Computed volume per atom and density for crystals of space group P4_2/mnm

This table gives calculated volume per atom and density for 11 crystals of space group P4_2/mnm. The calculations used PBE and were run in VASP 6.6.1. The mean atomic mass is not a calculated result. It follows from the formula.

| crystal | volume per atom (Å³) | density (g/cm³) | mean atomic mass (u) |
|---|---|---|---|
| Rb2Si | 53.54 | 2.06 | 66.3 |
| GaSi2S2 | 30.73 | 2.05 | 38.0 |
| MgS | 24.06 | 1.95 | 28.2 |
| Ho2O | 19.54 | 9.80 | 115.3 |
| Zr2C | 17.16 | 6.27 | 64.8 |
| GaN | 12.31 | 5.65 | 41.9 |
| AlN | 11.06 | 3.08 | 20.5 |
| CrO2 | 9.63 | 4.83 | 28.0 |
| SiO2 | 8.04 | 4.14 | 20.0 |
| TaH4 | 6.69 | 9.18 | 37.0 |
| BN | 6.23 | 3.31 | 12.4 |

As a rule, a higher mean atomic mass comes with a larger volume per atom here, with some exceptions. GaN and MgS go against this. GaN has the higher mean atomic mass (41.9 u against 28.2 u), yet its volume per atom is smaller (12.31 Å³ against 24.06 Å³). The volume per atom is largest for Rb2Si (53.54 Å³) and smallest for BN (6.23 Å³).